Using VASP at the LAK level, we calculated the band gaps of 9 crystals that contain mercury. The values are listed below. The crystal structures had been relaxed with PBE before these calculations were carried out. The mean atomic mass is determined by the formula and does not depend on the calculations.

```
crystal        structure  mean atomic mass (u)  band gap (eV)
HgAs2O6            P-31m                    50           1.34
MgZn3HgS5            R3m                    58           1.65
MgZn3HgSe5           R3m                    82           1.04
MgZn3HgTe5           R3m                   106           0.92
HgPtO2              R-3m                   107           0.00
Mg2TlHgPt2Si2       P3m1                   112           0.00
ZrHfHg2Si2         P-3m1                   121           0.00
Hg2AsF             P-6m2                   124           0.00
HgZnTe2              R3m                   130           0.30
```

The band gap decreases steadily along the series MgZn3HgS5 1.65 eV, MgZn3HgSe5 1.04 eV, MgZn3HgTe5 0.92 eV, in which a single element is replaced by the next one down its group. The mean atomic mass and the band gap broadly move in opposite directions. A crystal with a higher mean atomic mass will usually have a smaller band gap, though not always.

Compare HgZnTe2 with HgPtO2: HgZnTe2 has the higher mean atomic mass (130 u against 107 u) but the larger band gap (0.30 eV against 0.00 eV). Of the crystals in the table, 4 contain zinc. Their mean band gap is 0.98 eV, whereas that of the rest is 0.27 eV. The mean atomic mass hardly distinguishes MgZn3HgTe5 from HgPtO2, with 106 u against 107 u. The band gap, by contrast, is 0.92 eV for MgZn3HgTe5 and 0.00 eV for HgPtO2.